**Computed elastic constant C13, elastic constant C44 and Poisson's ratio for crystals that contain tellurium**

Using VASP, I obtained the elastic constant C13, elastic constant C44 and Poisson's ratio of 10 crystals that contain tellurium at the SG4 level. These calculated values are listed in the table.

```
crystal     structure  C13 (GPa)  C44 (GPa)  Poisson's ratio
TeO3             R-3c       80.8      164.9           0.1129
Ga2TeS2        I4_1md       12.1       20.9           0.2010
Ga2TeSe2       I4_1md        9.1       17.5           0.2089
Ga3CuP2Te2      P-4m2       53.9       42.3           0.2888
In4GeSb2Te      I-42m       33.9       25.1           0.3047
GaHgSbTe          R3m       29.8       18.8           0.3063
Zn2GaAgTe4      I-42m       41.2       27.0           0.3225
InCdAsTe          R3m       31.0       15.5           0.3288
GaAgHg2Te4      I-42m       38.9       21.5           0.3472
AlAgTe2         P-4m2       43.5       19.7           0.3628
```

Crystals with a higher elastic constant C13 tend to have a higher elastic constant C44 as well, although the trend is not strict. An exception is AlAgTe2: its elastic constant C13 of 43.5 GPa is higher than that of In4GeSb2Te (33.9 GPa), but its elastic constant C44 is lower, 19.7 GPa compared with 25.1 GPa. At 80.8 GPa, the elastic constant C13 of TeO3 is the highest in the table. The lowest elastic constant C13, 9.1 GPa, belongs to Ga2TeSe2.